## Maximum shift of a host atom and outward shift of the neighbours of selenium vacancies

Values of maximum shift of a host atom and outward shift of the neighbours for 11 selenium vacancies. They were calculated in LAMMPS 22 Jul 2025 with Stillinger-Weber.

| crystal | crystal structure | defect | max. shift of a host atom (Å) | mean outward shift of neighbours (Å) |
|---|---|---|---|---|
| ZnHgSeS | R3m | Se vacancy, cell of 27 atoms | 2.49 | -0.599 |
| Hg6Te3Se2S | P3m1 | Se vacancy (site 1 of 2), cell of 35 atoms | 1.81 | -0.391 |
| ZnCdSeS | P3m1 | Se vacancy (next to 4 Cd), cell of 31 atoms | 0.11 | -0.078 |
| Zn2Hg2SeS3 | Pmm2 | Se vacancy, cell of 31 atoms | 0.13 | -0.062 |
| CdHgSeS | R3m | Se vacancy, cell of 27 atoms | 0.09 | -0.058 |
| Zn2Cd4Se5S | P3m1 | Se vacancy (site 3 of 5), cell of 35 atoms | 0.08 | -0.057 |
| Cd4SeS3 | P3m1 | Se vacancy, cell of 31 atoms | 0.06 | -0.039 |
| Cd2SeS | P3m1 | Se vacancy (site 3 of 3), cell of 35 atoms | 0.06 | -0.039 |
| ZnCdSe2 | R3m | Se vacancy (next to 3 Cd and 1 Zn), +2% biaxial strain in the (0001) plane, cell of 27 atoms | 0.06 | -0.036 |
| ZnSe | zinc blende | Se vacancy, cell of 31 atoms | 0.02 | -0.016 |
| CdSe | zinc blende | Se vacancy, cell of 31 atoms | 0.00 | 0.000 |

A larger outward shift of the neighbours mostly goes with a smaller maximum shift of a host atom in this table. The Se vacancy in Zn2Hg2SeS3 goes against this: its outward shift of the neighbours is larger than that of the Se vacancy in ZnCdSeS (-0.062 Å against -0.078 Å), yet its maximum shift of a host atom is larger (0.13 Å against 0.11 Å). The largest maximum shift of a host atom is that of the Se vacancy in ZnHgSeS, at 2.49 Å. The smallest maximum shift of a host atom is that of the Se vacancy in CdSe, at 0.00 Å.